The density, minimum direct gap, lattice parameter a and formation energy of crystals with the cubic perovskite structure

For 10 crystals with the cubic perovskite structure, the density, minimum direct gap, lattice parameter a and formation energy were calculated with vdW-DF-C09, using SIESTA, and are collected in the table below.

```
crystal	density (g/cm³)	minimum direct gap (eV)	a (Å)	formation energy (eV/atom)
PbZrO3	8.0	2.37	4.1551	-2.70
SrZrO3	5.3	3.54	4.1393	-3.60
HfPbO3	10.2	2.40	4.1270	-2.77
SnPbO3	8.9	1.66	4.1164	-1.48
SrHfO3	7.5	3.96	4.1105	-3.67
SrSnO3	6.1	1.54	4.0956	-2.39
PbTiO3	8.2	1.66	3.9366	-2.60
LaGaO3	7.3	3.57	3.8847	-3.02
YGaO3	6.2	3.41	3.8108	-2.82
LuGaO3	8.9	3.74	3.7902	-2.66
```

The formation energy mostly runs against the minimum direct gap: crystals with a larger minimum direct gap generally show a lower formation energy. Not every pair follows the tendency. LuGaO3 has the larger minimum direct gap (3.74 eV, compared with 3.41 eV for YGaO3), yet its formation energy is higher (-2.66 eV/atom, compared with -2.82 eV/atom).